### Computed minimum direct gaps of crystals that contain selenium

For 17 crystals that contain selenium, the minimum direct gaps were calculated with LAK, using VASP 6.6.1, and are given in the following table. Before these calculations, the structures were relaxed with PBE. The mean atomic mass is determined by the formula alone and requires no calculation.

\begin{tabular}{lrrr}
\hline
crystal & structure & minimum direct gap (eV) & mean atomic mass (u) \\
\hline
Pb6Te3Se2S & C2/m & 1.19 & 151 \\
Pb3TeSe2 & Immm & 0.98 & 151 \\
Pb4Te2SeS & P2/m & 1.15 & 149 \\
ZnSn3Te3Se & R3m & 0.87 & 110 \\
ZnCd3Te3Se & R3m & 1.02 & 108 \\
ZnCdTeSe & P3m1 & 1.40 & 96 \\
Cd5Te2SeS2 & I-4m2 & 1.02 & 96 \\
Cd3TeSeS & Imm2 & 1.10 & 96 \\
Zn3Cd5Se8 & Cm & 1.45 & 87 \\
KIn2AgSe4 & I-4 & 1.19 & 87 \\
NaBiSeS & R3m & 2.13 & 86 \\
LiInTeSe & P3m1 & 1.37 & 82 \\
ZnSe & P6\_3mc & 2.18 & 72 \\
GaAgSeS & I2\_12\_12\_1 & 1.36 & 72 \\
Zn4BeSe5 & I-4m2 & 2.57 & 67 \\
MgZn2Se3 & P3m1 & 2.41 & 65 \\
MgCdSeS & R3m & 2.49 & 62 \\
\hline
\end{tabular}

The largest minimum direct gap in the table belongs to Zn4BeSe5, with 2.57 eV, and the smallest to ZnSn3Te3Se, with 0.87 eV. The minimum direct gap and the mean atomic mass tend to move in opposite directions across the table. An exception is Pb6Te3Se2S compared with Cd5Te2SeS2. Although Pb6Te3Se2S has the larger minimum direct gap, 1.19 eV against 1.02 eV, its mean atomic mass of 151 u is higher than the 96 u of Cd5Te2SeS2. The 9 crystals that contain tellurium have a mean minimum direct gap of 1.12 eV. For the remaining crystals the mean is 1.97 eV.